Here we list 11 crystals that contain lutetium together with their effective hole mass and minimum direct gap. The values are results of PBEsol calculations that we run in FLEUR MaX-R8.1. We relax the crystal structures with PBE before these calculations. We take the mean atomic mass from the formula, not from the calculations.

| crystal | hole mass (mₑ) | minimum direct gap (eV) | mean atomic mass (u) |
|---|---|---|---|
| LuAgO2 (R-3m) | 1.1 | 1.4 | 78.71 |
| LaLuO3 (I4/mcm) | 0.8 | 2.3 | 72.38 |
| NaLuSeS (I4_1md) | 0.5 | 1.9 | 77.25 |
| LuAlN2 (I4_1/amd) | 0.4 | 1.0 | 57.49 |
| LaLuAl2O6 (I-42m) | 1.1 | 3.8 | 46.38 |
| LuTlO2 (R-3m) | 0.5 | 1.4 | 102.84 |
| LuYAl2O6 (P-3m1) | 1.3 | 3.7 | 41.38 |
| LiLuO2 (R-3m) | 2.3 | 4.2 | 53.48 |
| LuYO3 (P3m1) | 0.9 | 3.9 | 62.37 |
| LaLuAl2O6 (P-3m1) | 1.9 | 3.6 | 46.38 |
| NaLuO2 (R-3m) | 0.9 | 3.5 | 57.49 |

In most cases, a larger effective hole mass goes together with a larger minimum direct gap. Compare LaLuAl2O6 (P-3m1) with LuYO3: LaLuAl2O6 (P-3m1) has the larger effective hole mass, 1.9 mₑ against 0.9 mₑ, while its minimum direct gap of 3.6 eV is smaller than the 3.9 eV of LuYO3. For effective hole mass, the values run between 0.4 mₑ for LuAlN2 and 2.3 mₑ for LiLuO2.